We report calculated mean nearest-neighbour distance and surface energy for 8 films that contain cobalt. Calculations used MEAM in LAMMPS.

| crystal | crystal structure | film | mean nearest-neighbour distance (Å) | surface energy (J/m²) |
|---|---|---|---|---|
| CoPt(110) | P4/mmm | 11.3 Å | 2.6159 | 2.38 |
| Al6Co(001) | C2/m | 12.7 Å | 2.6038 | 0.95 |
| TiCo(110) | CsCl type | 4.2 Å | 2.4898 | 2.53 |
| Fe2CoNi(100) | I-4m2 | 5.3 Å | 2.4820 | 2.32 |
| FeCoNi(100) | C2/m | 6.0 Å | 2.4593 | 1.84 |
| FeCo(001) | Imma | 15.9 Å | 2.4334 | 2.46 |
| MnFe2Co2(001) | C2/m | 13.6 Å | 2.4079 | 2.18 |
| Al2Co(11-20) | P-3m1 | 5.5 Å | 2.3862 | 1.51 |

The surface energy ranges from 0.95 J/m² for Al6Co(001) to 2.53 J/m² for TiCo(110). Surface energy and mean nearest-neighbour distance show no systematic correlation here.